For 12 point defects in crystals that contain oxygen I computed the maximum gap near the Fermi level, distance to the site's neighbours and change in volume per atom with HSE06. The calculations were carried out in the unnamed code, and the table summarizes the results.

| crystal | crystal structure | defect | max. gap near the Fermi level (eV) | mean distance to neighbours (Å) | change in volume (%) |
|---|---|---|---|---|---|
| Y2Si2O7 | P2_1/m | B-doped, cell of 44 atoms | 4.411 | 1.470 | -1.10 |
| Bi2SeO2 | I4/mmm | 10% Ga | 1.328 | 1.891 | -0.13 |
| MgMoO4 | C2/m | W-doped, cell of 24 atoms | 5.440 | 1.770 | 0.25 |
| Bi2SiO5 | Cmc2_1 | Ti-doped, cell of 32 atoms | 2.361 | 2.206 | 0.57 |
| SrSiO3 | cubic perovskite | H-doped, cell of 40 atoms | 2.972 | 1.951 | 1.69 |
| TaNO | P2_1/c | As-doped, cell of 48 atoms | 1.986 | 2.428 | 3.15 |
| Ba2LaTaO6 | R-3 | S-doped, cell of 30 atoms | 3.996 | 2.556 | 3.42 |
| TiZnO3 | R-3 | 25% Cd | 4.810 | 2.285 | 3.47 |
| AlAgO2 | P6_3/mmc | As-doped, cell of 32 atoms | 1.103 | 2.075 | 3.65 |
| SrZrO3 | Pnma | Se-doped, cell of 40 atoms | 4.229 | 2.501 | 3.68 |
| ZnGaNO | Pca2_1 | P-doped, cell of 32 atoms | 2.338 | 2.237 | 3.98 |
| YTaO4 | P2/c | 12.5% Se | 4.206 | 2.498 | 17.72 |

The maximum gaps near the Fermi level and changes in volume per atom in the table do not vary together in any evident manner. I find a clear difference in maximum gap near the Fermi level between As-doped AlAgO2 and Se-doped SrZrO3, 1.103 eV against 4.229 eV, even though their changes in volume per atom are close at 3.65 % and 3.68 %.